Table of band gaps for crystals that contain selenium

This table collects calculated values of band gaps for 8 crystals that contain selenium. The calculations used PBEsol as implemented in VASP. The formula alone fixes the mean atomic mass listed in the table.

| crystal | structure | mean atomic mass (u) | band gap (eV) |
|---|---|---|---|
| Na2SeO3 | P321 | 29 | 4.0 |
| Mg6Se5S | P3m1 | 48 | 2.6 |
| LiAsSe2 | Cm | 60 | 0.4 |
| CoCuSeO | R3m | 54 | 0.4 |
| ScGe2Sb3Te4Se4 | Cm | 99 | 0.2 |
| Cu3BiSe4 | C2/m | 89 | 0.0 |
| Zn4Hg2Te3Se3 | P3m1 | 107 | 0.0 |
| Pt3SnTe2Se3S3 | Pm | 108 | 0.0 |

For the 3 crystals that contain tellurium, the mean band gap is 0.1 eV. It is 1.5 eV for all other crystals. Where the band gap is larger, the mean atomic mass is usually lower. Compare ScGe2Sb3Te4Se4 with Cu3BiSe4. The band gap is 0.2 eV for ScGe2Sb3Te4Se4 and 0.0 eV for Cu3BiSe4. The mean atomic mass, however, is 99 u for ScGe2Sb3Te4Se4 and 89 u for Cu3BiSe4, so it is higher for ScGe2Sb3Te4Se4. PBEsol usually gives band gaps that are smaller than measured.